Using r2SCAN within GPAW, we calculated the distance to the site's neighbours, change in volume per atom and density of states near the Fermi level of 13 point defects in crystals that contain tantalum. The results are collected in the table.

<table>
<tr><th>crystal</th><th>crystal structure</th><th>defect</th><th>mean distance to neighbours (Å)</th><th>change in volume (%)</th><th>DOS within 0.4 eV of the Fermi level (states/eV per atom)</th></tr>
<tr><td>TaWMo2P4</td><td>Pmm2</td><td>25% B</td><td>2.36</td><td>-5.24</td><td>0.380</td></tr>
<tr><td>Ba2TaSnO6</td><td>P4/mmm</td><td>25% K</td><td>2.93</td><td>-4.43</td><td>0.081</td></tr>
<tr><td>TaWMoP3</td><td>Amm2</td><td>16.7% C</td><td>2.37</td><td>-4.32</td><td>0.365</td></tr>
<tr><td>TaNb5N6</td><td>P-6m2</td><td>20% Ti</td><td>2.19</td><td>-1.60</td><td>0.289</td></tr>
<tr><td>Zr2TaC</td><td>P6_3/mmc</td><td>25% O</td><td>2.30</td><td>-0.91</td><td>0.762</td></tr>
<tr><td>Ta3Al5</td><td>P4/mmm</td><td>5% Si</td><td>2.81</td><td>-0.34</td><td>0.400</td></tr>
<tr><td>Ta3AlC2</td><td>P6_3/mmc</td><td>5.56% W</td><td>2.20</td><td>-0.33</td><td>0.206</td></tr>
<tr><td>Ta2W2Si5Ge3</td><td>Pm</td><td>10% Al</td><td>2.71</td><td>0.73</td><td>0.249</td></tr>
<tr><td>TaIrSi</td><td>Pnma</td><td>25% Ga</td><td>2.63</td><td>1.50</td><td>0.373</td></tr>
<tr><td>TaMoN2</td><td>P6_3/mmc</td><td>25% O</td><td>2.33</td><td>1.86</td><td>0.259</td></tr>
<tr><td>TaNbS8</td><td>P422</td><td>12.5% Se</td><td>2.33</td><td>2.49</td><td>0.230</td></tr>
<tr><td>TaNbC</td><td>Cm</td><td>16.7% P</td><td>2.38</td><td>4.76</td><td>0.369</td></tr>
<tr><td>TiTa3W2N6</td><td>P3m1</td><td>16.7% P</td><td>2.42</td><td>6.39</td><td>0.302</td></tr>
</table>

Within this table, no clear relation between the change in volume per atom and the density of states near the Fermi level is apparent. Of all entries, Zr2TaC with 25% O shows the highest density of states near the Fermi level, 0.762 states/eV per atom, whereas the density of states near the Fermi level of Ba2TaSnO6 with 25% K, 0.081 states/eV per atom, is the lowest. The 3 crystals that contain carbon have a mean density of states near the Fermi level of 0.446 states/eV per atom, compared with 0.293 states/eV per atom for the remaining entries.